### Films that contain lithium, ionisation energy and minimum direct gap

For each of 9 films that contain lithium, the table gives ionisation energy and minimum direct gap. These are PBE+D3 results obtained with CP2K. The crystal structures were relaxed beforehand with PBE.

```
crystal           crystal structure    film  ionisation energy (eV)  minimum direct gap (eV)
Cs2LiCl3(110)                  Cmcm  12.6 Å                     5.5                     4.32
CsLiBr2(100)                 P4/nmm  15.7 Å                     6.0                     4.19
Li2O(111)              antifluorite  16.0 Å                     4.1                     3.34
LiMgH3(11-20)                   R3c   5.0 Å                     5.4                     3.29
Li4SiGeS6(010)                   Cm  11.8 Å                     6.0                     2.46
LiCuO(110)                   I4/mmm  12.0 Å                     3.9                     1.62
LiGaAsI(11-20)                  R3m  10.4 Å                     5.0                     1.04
Li3P(11-20)                P6_3/mmc   8.5 Å                     4.1                     1.01
Na3Li3Sb2(11-20)               P3m1   5.1 Å                     2.5                     0.47
```

Ionisation energy and minimum direct gap tend to rise together: where ionisation energy is higher, minimum direct gap is mostly larger. One exception: Li4SiGeS6(010), with ionisation energy 6.0 eV, has a minimum direct gap of 2.46 eV, while Li2O(111), with ionisation energy 4.1 eV, has 3.34 eV. So Li4SiGeS6(010) has the higher ionisation energy but its minimum direct gap is smaller.